The table below lists the densities of 21 crystals that contain titanium, which I calculated with LDA in the unnamed plane-wave code. I have included the mean atomic mass, but it was not calculated in the same sense as the other columns. It comes from the formula alone.

| crystal | structure | mean atomic mass (u) | density (g/cm³) |
|---|---|---|---|
| TiB2 | P6/mmm | 23.2 | 4.70 |
| CaTiO3 | Pnma | 27.2 | 4.23 |
| Ti4AlC3 | P6_3/mmc | 31.8 | 4.58 |
| TiAl3 | Pmm2 | 32.2 | 3.46 |
| TiSi2 | Fddd | 34.7 | 4.27 |
| TiSi2 | Cmcm | 34.7 | 4.23 |
| Ti3Al5 | P4/mmm | 34.8 | 3.81 |
| TiS2 | CdI2 type | 37.3 | 3.59 |
| TiAl | CsCl type | 37.4 | 4.08 |
| TiSi | Cmmm | 38.0 | 4.58 |
| Ti3Al | Fm-3m | 42.6 | 4.54 |
| BaTiO3 | R3m | 46.6 | 6.31 |
| Ti2Co | cubic Laves | 51.6 | 6.35 |
| TiNi | P4/mmm | 53.3 | 7.08 |
| TiCo2 | cubic Laves | 55.2 | 8.06 |
| TiAs | P4/mmm | 61.4 | 5.62 |
| TiBr2 | CdI2 type | 69.2 | 5.34 |
| TiTe | rock salt | 87.7 | 6.96 |
| TiPt | CsCl type | 121.5 | 13.35 |
| TiAgHg2 | P4/mmm | 139.2 | 12.90 |
| TiPt3 | Cu3Au type | 158.3 | 18.10 |

If we sort the table by density, TiAl3 comes at one end with 3.46 g/cm³ and TiPt3 at the other with 18.10 g/cm³. Broadly, I see mean atomic mass and density rising and falling together here, in the sense that a higher mean atomic mass tends to come with a higher density. Not every pair fits. For TiS2 and TiB2 the mean atomic mass is 37.3 u and 23.2 u, the density 3.59 g/cm³ and 4.70 g/cm³, so TiS2 has the lower density in spite of its higher mean atomic mass. For TiS2 the mean atomic mass is larger than for TiB2, yet the density is lower. I attribute this to the larger volume per atom of TiS2: 17.3 Å³, compared with 8.2 Å³.

As a rule, LDA underestimates volumes a little, so the densities it gives are a little high.